# Crystals that contain magnesium: band gaps

Collected here are 11 crystals that contain magnesium together with their band gaps, as calculated in GPAW 26.7.0 with HSE06@PBE. The geometries were taken from an earlier relaxation with PBE, a method different from the one used here. Only the mean atomic mass is not a calculated result. It is obtained from the formula.

| crystal | structure | band gap (eV) | mean atomic mass (u) |
|---|---|---|---|
| MgSiN2 | R-3m | 5.6 | 20 |
| MgZrB2O6 | R-3 | 6.4 | 23 |
| Mg4NbAlO8 | I-4 | 5.2 | 25 |
| Mg3Zn2O5 | C2/m | 4.2 | 28 |
| MgZnO2 | Cmmm | 3.7 | 30 |
| Mg2SiSnN4 | Pc | 3.4 | 31 |
| Sr3MgNb2O9 | P-3m1 | 4.7 | 41 |
| MgZnCd2S2O2 | Amm2 | 2.2 | 51 |
| MgHgW2O8 | P2 | 4.0 | 60 |
| MgZnSe2 | R-3m | 1.1 | 62 |
| Ca2Mg4Bi3Sb | Cm | 1.3 | 93 |

The band gap and the mean atomic mass largely run against each other: a larger band gap usually comes with a lower mean atomic mass. Not every pair fits, however. Compared with MgZnO2, Sr3MgNb2O9 has the larger band gap, 4.7 eV against 3.7 eV, and still its mean atomic mass of 41 u is higher than the 30 u of MgZnO2. The band gap ranges from 1.1 eV for MgZnSe2 up to 6.4 eV for MgZrB2O6.